# Table of ionisation energy, electron affinity and minimum direct gap for sheets that contain hydrogen

I ran HSE06@PBE calculations in GPAW for 10 sheets that contain hydrogen, and the table gives the ionisation energy, electron affinity and minimum direct gap that came out of them. The geometries were fixed in advance by a relaxation with r2SCAN+D3(BJ), and these calculations used them as they were.

```json
[
  {"crystal": "CdH2O2", "form": "2 layers", "ionisation energy (eV)": 5.6, "electron affinity (eV)": 1.99, "minimum direct gap (eV)": 3.66},
  {"crystal": "ZnH2O2", "form": "3 layers", "ionisation energy (eV)": 5.4, "electron affinity (eV)": 1.13, "minimum direct gap (eV)": 4.30},
  {"crystal": "LiHO", "form": "4 layers", "ionisation energy (eV)": 6.3, "electron affinity (eV)": 0.83, "minimum direct gap (eV)": 5.51},
  {"crystal": "ZnCdH4O4", "form": "single layer", "ionisation energy (eV)": 5.5, "electron affinity (eV)": 1.56, "minimum direct gap (eV)": 4.05},
  {"crystal": "CaH2O2", "form": "3 layers", "ionisation energy (eV)": 6.2, "electron affinity (eV)": 0.85, "minimum direct gap (eV)": 5.37},
  {"crystal": "MgCdH4O4", "form": "single layer", "ionisation energy (eV)": 5.5, "electron affinity (eV)": 1.34, "minimum direct gap (eV)": 4.27},
  {"crystal": "SiH", "form": "4 layers", "ionisation energy (eV)": 5.5, "electron affinity (eV)": 2.74, "minimum direct gap (eV)": 2.92},
  {"crystal": "AlHO2", "form": "2 layers", "ionisation energy (eV)": 7.0, "electron affinity (eV)": 0.94, "minimum direct gap (eV)": 6.03},
  {"crystal": "Mg2H2O3", "form": "2 layers", "ionisation energy (eV)": 5.1, "electron affinity (eV)": 0.81, "minimum direct gap (eV)": 4.31},
  {"crystal": "SnH4N2F2", "form": "2 layers", "ionisation energy (eV)": 6.8, "electron affinity (eV)": 2.00, "minimum direct gap (eV)": 4.84}
]
```

A larger electron affinity usually goes with a smaller minimum direct gap here. AlHO2 and Mg2H2O3 go against this: with 0.94 eV against 0.81 eV, AlHO2 has the larger electron affinity, while its minimum direct gap (6.03 eV) is larger than that of Mg2H2O3 (4.31 eV). Of all the crystals here, SiH has the largest electron affinity (2.74 eV), while Mg2H2O3 has the smallest (0.81 eV).